The table below lists the formation energy, density of states near the Fermi level and lattice parameter a of 13 crystals of space group P4/nmm that contain carbon, as calculated with PBEsol in VASP.

| crystal | formation energy (eV/atom) | DOS within 0.2 eV of the Fermi level (states/eV per atom) | a (Å) |
|---|---|---|---|
| LaRuC | −0.049 | 0.9 | 3.711 |
| YNiBC | −0.569 | 0.2 | 3.545 |
| LuNiBC | −0.589 | 0.2 | 3.459 |
| LiNiBC | 0.529 | 0.7 | 3.391 |
| ZrHfC2 | −0.981 | 0.1 | 3.280 |
| NbSiC | −0.160 | 0.5 | 3.210 |
| HfTaC2 | −0.864 | 0.3 | 3.197 |
| NbWC | −0.400 | 0.5 | 3.185 |
| HfTiC2 | −0.921 | 0.2 | 3.168 |
| NbMoC | −0.439 | 0.5 | 3.165 |
| NbVC | −0.525 | 0.4 | 3.139 |
| NbAlC | −0.287 | 0.4 | 3.130 |
| NbCrC | −0.417 | 0.6 | 3.097 |

The extremes of the lattice parameter a in this set are LaRuC, at 3.711 Å, and NbCrC, at 3.097 Å, the former being the largest and the latter the smallest. No clear relation between the lattice parameter a and the density of states near the Fermi level appears in this table.

A mean lattice parameter a of 3.154 Å is found for the 6 entries that contain niobium, against 3.393 Å for the rest of the table. A steady rise in the lattice parameter a is seen down the group in the series NbCrC 3.097 Å, NbMoC 3.165 Å, NbWC 3.185 Å.